Here are 7 crystals that contain vanadium. For each I give the density, mean nearest-neighbour distance and shear modulus as I calculated them at the MACE-MPA-0 level with MACE.

<table>
<tr><th>crystal</th><th>density (g/cm³)</th><th>mean nearest-neighbour distance (Å)</th><th>shear modulus (GPa)</th></tr>
<tr><td>VCoSi2 (P2_1)</td><td>5.7</td><td>2.3386</td><td>89.9</td></tr>
<tr><td>VCrS4 (P222_1)</td><td>2.7</td><td>2.1896</td><td>9.3</td></tr>
<tr><td>Zr4VCr2N7 (C2/m)</td><td>6.7</td><td>2.1469</td><td>104.1</td></tr>
<tr><td>VMn2Al (Pm-3m)</td><td>6.3</td><td>2.4971</td><td>98.1</td></tr>
<tr><td>V2MnCdO7 (C2)</td><td>4.0</td><td>1.8257</td><td>27.6</td></tr>
<tr><td>VNiPt (Pmmm)</td><td>12.8</td><td>2.5775</td><td>99.0</td></tr>
<tr><td>Ti2NbVO8 (Cmm2)</td><td>4.5</td><td>1.9350</td><td>78.7</td></tr>
</table>

VNiPt comes out on top in density at 12.8 g/cm³, while VCrS4 sits at the bottom with 2.7 g/cm³. As far as I can see, density and shear modulus tend to rise together here. I'd point out VNiPt and Zr4VCr2N7 as a counterexample. VNiPt has a density of 12.8 g/cm³ and Zr4VCr2N7 one of 6.7 g/cm³, while their shear moduli are 99.0 GPa and 104.1 GPa, so the shear modulus of VNiPt is lower. One caveat: calculations of this sort cannot confirm that every crystal here can be made, and some are only known on paper.